Below are 9 crystals of space group I-4m2 that contain nitrogen. Their band gap, lattice parameter a, shear modulus and Poisson's ratio were calculated with r2SCAN. The program was VASP.

```
crystal	band gap (eV)	a (Å)	shear modulus (GPa)	Poisson's ratio
AlGa2N3	2.900	3.156	117.3	0.259
AlIn2N3	0.867	3.371	73.0	0.303
In3As2N	0.000	4.073	31.3	0.316
Al3As2N	0.657	3.725	56.5	0.264
Al4GaAs3N2	1.360	3.695	59.8	0.267
GaB2PN2	1.197	2.990	170.0	0.188
Ga3As2N	0.000	3.753	52.7	0.263
ScAl2N3	2.851	3.202	77.0	0.319
Al3P2N	1.254	3.627	63.7	0.266
```

The highest shear modulus in the table belongs to GaB2PN2, at 170.0 GPa. The lowest belongs to In3As2N, at 31.3 GPa. Here the lattice parameter a and the shear modulus put the crystals in exactly opposite orders. Group the crystals by whether they contain arsenic. There are 4 that do, with a mean shear modulus of 50.1 GPa. The others have a mean shear modulus of 100.2 GPa.